These are calculated values, not measured ones: maximum gap near the Fermi level and maximum atomic spin moment for 10 point defects in crystals that contain oxygen, computed with r2SCAN using VASP.

```
crystal,crystal structure,defect,max. gap near the Fermi level (eV),max. spin moment of an atom (μB)
Na2MoO4,spinel,"Ta-doped, cell of 56 atoms",4.6,0.2
Mg4NiO5,C2/m,"Ga-doped, cell of 50 atoms",2.2,1.5
ZnCr2O4,I4_1/amd,"Zn vacancy, cell of 27 atoms",2.2,2.8
Ga2O3,C2/m,"Ga vacancy (6-fold site), cell of 29 atoms",2.1,0.7
WPbO4,P2_13,"Bi-doped, cell of 24 atoms",1.8,0.2
BSbO4,I-4,"Li interstitial, cell of 25 atoms",1.5,0.2
K2TaNbO6,Fm-3m,"Nb vacancy, cell of 39 atoms",1.3,0.5
BaCu2O2,I4_1/amd,"P-doped, cell of 30 atoms",1.1,0.2
MgZnO2,Pm,"Cu-doped, cell of 24 atoms",0.9,0.7
Na2NiO2,Immm,"Au-doped, cell of 35 atoms",0.9,0.4
```

The maximum gap near the Fermi level does not follow the maximum atomic spin moment in any clear way across these crystals.